This section reports band gap and volume per atom of 7 crystals of three elements, computed with SCAN in VASP 6.6.1. Mean atomic masses in the table are derived from the formulae, not from the calculations.

```json
[
  {"crystal": "SrYPb6 (Fm-3m)", "band gap (eV)": 0.00, "mean atomic mass (u)": 177, "volume per atom (Å³)": 29.49},
  {"crystal": "V2W3N5 (P-6m2)", "band gap (eV)": 0.00, "mean atomic mass (u)": 72, "volume per atom (Å³)": 9.52},
  {"crystal": "RbMnSb (P4/nmm)", "band gap (eV)": 0.97, "mean atomic mass (u)": 87, "volume per atom (Å³)": 31.46},
  {"crystal": "Cd4Se3S (P3m1)", "band gap (eV)": 1.03, "mean atomic mass (u)": 90, "volume per atom (Å³)": 27.85},
  {"crystal": "In2CdS4 (spinel)", "band gap (eV)": 1.72, "mean atomic mass (u)": 67, "volume per atom (Å³)": 23.13},
  {"crystal": "MgZnO2 (P-6m2)", "band gap (eV)": 1.73, "mean atomic mass (u)": 30, "volume per atom (Å³)": 11.07},
  {"crystal": "GaAlP2 (P3m1)", "band gap (eV)": 1.78, "mean atomic mass (u)": 40, "volume per atom (Å³)": 20.33}
]
```

The band gap and the mean atomic mass broadly move in opposite directions: a larger band gap usually comes with a lower mean atomic mass. The tendency does not hold for Cd4Se3S compared with V2W3N5. With a larger band gap (1.03 eV, against 0.00 eV for V2W3N5), Cd4Se3S has a higher mean atomic mass, 90 u against 72 u.